## Results for crystals of space group P-6m2: Young's modulus and elastic constant C13

This table collects calculated Young's modulus and elastic constant C13 for 11 crystals of space group P-6m2, obtained with PET-MAD-S 1.6 in UPET.

\begin{tabular}{lrr}
\hline
crystal & Young's modulus (GPa) & C13 (GPa) \\
\hline
W4MoN5 & 334.4 & 234.1 \\
Cs4PCl & 14.6 & 4.0 \\
WMo3N4 & 398.3 & 154.0 \\
InPd2Sb & 50.5 & 80.9 \\
TaNbB2 & 244.7 & 58.5 \\
Li4InGe & 36.6 & 3.5 \\
BaYMg4 & 44.7 & 14.5 \\
Al2CuSiN4 & 232.1 & 101.3 \\
LiTaNCl & 96.9 & 6.3 \\
K2ZnCdBi2 & 38.0 & 9.9 \\
Mg2MoN2F & 162.4 & 86.4 \\
\hline
\end{tabular}

The elastic constant C13 ranges from 3.5 GPa for Li4InGe to 234.1 GPa for W4MoN5. In this table, elastic constant C13 and Young's modulus tend to rise together. BaYMg4 has a higher elastic constant C13 than LiTaNCl (14.5 GPa against 6.3 GPa), yet its Young's modulus is lower: 44.7 GPa against 96.9 GPa. A further exception is Mg2MoN2F, which has a higher elastic constant C13 than TaNbB2 (86.4 GPa against 58.5 GPa) but a lower Young's modulus (162.4 GPa against 244.7 GPa). Averaged over the 3 crystals that contain molybdenum, the elastic constant C13 is 158.2 GPa, compared with 34.9 GPa for the rest.

These calculations do not show whether all of these crystals can be made, and some exist only on paper.